Please find below the minimum direct gap and mean nearest-neighbour distance of 8 crystals of space group Pm, which I calculated with PBEsol in VASP.

```
crystal,minimum direct gap (eV),mean nearest-neighbour distance (Å)
ScAl6GaN8,3.629,1.9036
ZrTi3O8,3.155,1.8567
Zr2HfSiO8,2.746,1.9523
MgZn7S8,2.216,2.3271
KAuH2S2,1.226,1.7945
AlGaIn6P8,0.738,2.4719
GaAlSb2,0.395,2.6531
Ga7BAs8,0.366,2.3288
```

- In the table, GaAlSb2 has the largest mean nearest-neighbour distance and KAuH2S2 the smallest mean nearest-neighbour distance, with values of 2.6531 Å and 1.7945 Å respectively.
- There is a general tendency for the minimum direct gap to be smaller where the mean nearest-neighbour distance is larger.
- For ScAl6GaN8 and KAuH2S2 the tendency is reversed. The mean nearest-neighbour distance is 1.9036 Å for ScAl6GaN8 and 1.7945 Å for KAuH2S2, while the minimum direct gap is 3.629 eV and 1.226 eV, so that the minimum direct gap of ScAl6GaN8 is larger despite its larger mean nearest-neighbour distance.
- The mean nearest-neighbour distance is 2.3271 Å for MgZn7S8 and 2.3288 Å for Ga7BAs8, practically the same. The minimum direct gap, by contrast, is 2.216 eV and 0.366 eV respectively.

I should add that these calculations say nothing about whether every one of these crystals can be made. Some are known only on paper.